The table below lists the change in volume per atom, substitution energy and maximum gap near the Fermi level of 11 point defects in crystals that contain tellurium, calculated with PBE+D3(BJ) in the unnamed plane-wave code.

```
crystal       crystal structure                                                             defect  change in volume (%)  substitution energy (eV)  max. gap near the Fermi level (eV)
GaIn3Te2Se2                P3m1                                         Cl-doped, cell of 32 atoms                  0.61                     0.139                                 0.2
W4Te3S5                      Cm                                         Ta-doped, cell of 24 atoms                  0.45                    -0.952                                 0.5
Ga2In2TeSe3                  Cm  Br-doped, +1% biaxial strain in the (100) plane, cell of 32 atoms                  0.44                     0.573                                 0.3
Mo2Te3Se                   P3m1                                         Br-doped, cell of 24 atoms                  0.25                     0.821                                 0.5
WTeSe                        Cm                                          V-doped, cell of 24 atoms                 -0.32                    -0.401                                 0.5
In2TeSe                      P1                                          S-doped, cell of 32 atoms                 -0.60                    -0.172                                 0.5
GaInTeSe                    R3m                                         Sb-doped, cell of 28 atoms                 -0.85                     1.048                                 0.2
Mo3TeSeS4                    Cm                                          P-doped, cell of 45 atoms                 -1.01                     1.541                                 0.6
Ga3In3Te4Se2                 Cm                                         Sb-doped, cell of 36 atoms                 -1.25                     1.228                                 0.2
InSbTe2S                    R3m                                         As-doped, cell of 35 atoms                 -1.42                     0.769                                 0.2
BiSb3Te5Se                  R3m                                          N-doped, cell of 40 atoms                 -1.94                     2.489                                 0.3
```

Among these crystals, Cl-doped GaIn3Te2Se2 has the largest change in volume per atom, at 0.61 %, and N-doped BiSb3Te5Se the smallest, at -1.94 %. For most pairs of crystals, the one with the higher substitution energy has the smaller change in volume per atom. The trend does not hold for Cl-doped GaIn3Te2Se2 and V-doped WTeSe. Although the substitution energy of Cl-doped GaIn3Te2Se2 is higher, at 0.139 eV compared with -0.401 eV, its change in volume per atom is larger: 0.61 % against -0.32 %. Another counterexample is given by Br-doped Ga2In2TeSe3 and S-doped In2TeSe. With 0.573 eV, the substitution energy of Br-doped Ga2In2TeSe3 is higher than the -0.172 eV of S-doped In2TeSe, whereas the change in volume per atom of Br-doped Ga2In2TeSe3, 0.44 %, is larger than that of S-doped In2TeSe, -0.60 %.